Crystals of space group P4/mmm and their density and volume per atom

We calculated the density and volume per atom of 9 crystals of space group P4/mmm. The method was PET-OMat-S. The calculations ran in UPET 0.3.1.

| crystal | density (g/cm³) | volume per atom (Å³) |
|---|---|---|
| Rb2LuTlCl6 | 3.5 | 36.7 |
| Hg2Pd | 12.0 | 23.4 |
| BaTi2PbS6 | 4.7 | 22.2 |
| Ti2PtRh | 10.6 | 15.5 |
| ZnAlPd6 | 10.2 | 14.9 |
| CoPtSi4 | 7.0 | 14.4 |
| ZrHfCo4Si4 | 7.6 | 13.5 |
| Al2CoRu | 7.0 | 12.7 |
| Mg3ZnO4 | 4.3 | 9.8 |

For these crystals, knowing the volume per atom does not help to guess the density. We use a simple relation. Density equals mean atomic mass over volume per atom. In units of u and Å³, a factor of 1.6605 gives g/cm³. Hg2Pd has the highest density, with 12.0 g/cm³. Rb2LuTlCl6 has the lowest, with 3.5 g/cm³.